## Point defects in crystals that contain phosphorus compared by outward shift of the neighbours, maximum shift of a host atom and defect formation energy

We calculated the outward shift of the neighbours, maximum shift of a host atom and defect formation energy of 9 point defects in crystals that contain phosphorus with MACE-MPA-0 in MACE 0.3.16, and the table summarizes the results.

```
crystal	crystal structure	defect	mean outward shift of neighbours (Å)	max. shift of a host atom (Å)	defect formation energy (eV)
Al2GaAs2P	P3m1	As-on-Al antisite (next to 3 As and 1 P), cell of 24 atoms	0.075	0.1	2.0
Nb4AsP3	C2	As-on-Nb antisite (site 2 of 3), cell of 32 atoms	0.049	0.2	3.1
GaInP2	P3m1	Ga-on-P antisite (next to 1 Ga and 3 In), cell of 36 atoms	0.043	0.2	1.5
TaNbP2	Cm	P vacancy (site 6 of 6), cell of 35 atoms	0.017	0.0	3.4
BP	wurtzite	B-on-P antisite, cell of 36 atoms	-0.100	0.1	3.1
LaP3O9	C222_1	O vacancy (site 4 of 5), cell of 25 atoms	-0.167	0.4	4.5
Al2PN	R3m	P vacancy, +0.75% biaxial strain in the (0001) plane, cell of 27 atoms	-0.194	0.4	2.0
GaAlP2	P3m1	P vacancy (next to 3 Al and 1 Ga), cell of 35 atoms	-0.288	0.5	3.3
Al5InAs5P	Cm	As vacancy (site 1 of 5), cell of 35 atoms	-0.341	0.9	2.8
```

Crystals with a larger outward shift of the neighbours mostly have a smaller maximum shift of a host atom, though this is a tendency and not a strict rule. The As-on-Nb antisite in Nb4AsP3 and the P vacancy in TaNbP2 go against this trend. The As-on-Nb antisite in Nb4AsP3 has the larger outward shift of the neighbours of the two (0.049 Å against 0.017 Å), yet its maximum shift of a host atom (0.2 Å) is larger than that of the P vacancy in TaNbP2 (0.0 Å). Looking at the outward shift of the neighbours column, the largest value is 0.075 Å for the As-on-Al antisite in Al2GaAs2P and the smallest is -0.341 Å for the As vacancy in Al5InAs5P. The defect energies given here are for neutral defects, with atoms exchanged with the pure elements.